### Crystals that contain zinc: formation energy, shear modulus, mean nearest-neighbour distance and bulk modulus

The formation energy, shear modulus, mean nearest-neighbour distance and bulk modulus below are computed values. We got them with PET-OMat-S in UPET, for 13 crystals that contain zinc.

| crystal | structure | formation energy (eV/atom) | shear modulus (GPa) | mean nearest-neighbour distance (Å) | bulk modulus (GPa) |
|---|---|---|---|---|---|
| MgZn3Te4 | P-43m | -0.57 | 18.13 | 2.7030 | 40 |
| ZnBeGe2N4 | I-4 | -0.43 | 114.38 | 1.8550 | 173 |
| ZnNiSb2 | P-3m1 | -0.13 | 28.75 | 2.6207 | 72 |
| Ta3ZnGa | Cmmm | -0.10 | 96.26 | 2.5678 | 176 |
| Zn8Co5 | I-43m | -0.01 | 43.26 | 2.5021 | 123 |
| Ti4ZnAu | C2/m | -0.28 | 47.77 | 2.8139 | 117 |
| Zn4BeSe5 | I-4m2 | -0.71 | 30.28 | 2.4221 | 59 |
| Zn7Te5Se2 | R3m | -0.52 | 21.46 | 2.5926 | 45 |
| Mg4Zn3CdTe8 | R3m | -0.66 | 14.48 | 2.7339 | 36 |
| ZnCd2Te2Se | I-4m2 | -0.51 | 15.63 | 2.6986 | 39 |
| Zn6Mo | Fm-3m | -0.05 | 53.48 | 2.7289 | 90 |
| Zn2HgTe3 | Imm2 | -0.36 | 18.65 | 2.7077 | 39 |
| Cs5KZnSe4 | Cc | -1.06 | 7.31 | 3.1019 | 15 |

Now compare the formation energy with the bulk modulus. A higher formation energy mostly comes with a higher bulk modulus. Here's an exception. The formation energy of ZnCd2Te2Se, -0.51 eV/atom, is higher than the -0.71 eV/atom of Zn4BeSe5. Even so, the bulk modulus of ZnCd2Te2Se is lower: 39 GPa, where Zn4BeSe5 has 59 GPa.